The table below lists shear modulus, bulk modulus and lattice parameter a for 14 crystals of space group Pm-3, all calculated with PET-OMat-S in UPET.

| crystal | shear modulus (GPa) | bulk modulus (GPa) | a (Å) |
|---|---|---|---|
| Zr6AlSn | 40.27 | 93.27 | 5.588 |
| Nb6BiSb | 43.62 | 150.75 | 5.357 |
| Nb6SiPb | 55.00 | 151.26 | 5.260 |
| Ta6GeSn | 50.28 | 181.66 | 5.257 |
| Ta6AlGa | 43.89 | 179.64 | 5.200 |
| Nb6AlIr | 78.04 | 176.74 | 5.193 |
| Nb6CoRh | 90.14 | 190.78 | 5.136 |
| Ti6AlNi | 45.13 | 113.03 | 5.025 |
| AlGaW6 | 115.82 | 251.56 | 5.003 |
| CoPtW6 | 96.47 | 282.67 | 4.987 |
| ZnNiW6 | 85.88 | 251.89 | 4.968 |
| CoAgMo6 | 62.72 | 223.11 | 4.966 |
| CoNiMo6 | 91.26 | 239.64 | 4.876 |
| V6CoRh | 94.01 | 201.76 | 4.716 |

There is a general tendency for a higher bulk modulus to come with a higher shear modulus. Compare ZnNiW6 with V6CoRh: bulk modulus is 251.89 GPa and 201.76 GPa, shear modulus is 85.88 GPa and 94.01 GPa. So ZnNiW6 has the higher bulk modulus but the lower shear modulus.

Ta6GeSn also goes against the trend when compared with Nb6AlIr. It has the higher bulk modulus, 181.66 GPa to 176.74 GPa, and still its shear modulus of 50.28 GPa is lower than the 78.04 GPa found for Nb6AlIr. The bulk modulus of CoPtW6 is highest in the table at 282.67 GPa, while that of Zr6AlSn is lowest at 93.27 GPa. A close match in bulk modulus doesn't mean a close shear modulus. Compare Ta6AlGa (179.64 GPa, 43.89 GPa) with Nb6AlIr (176.74 GPa, 78.04 GPa).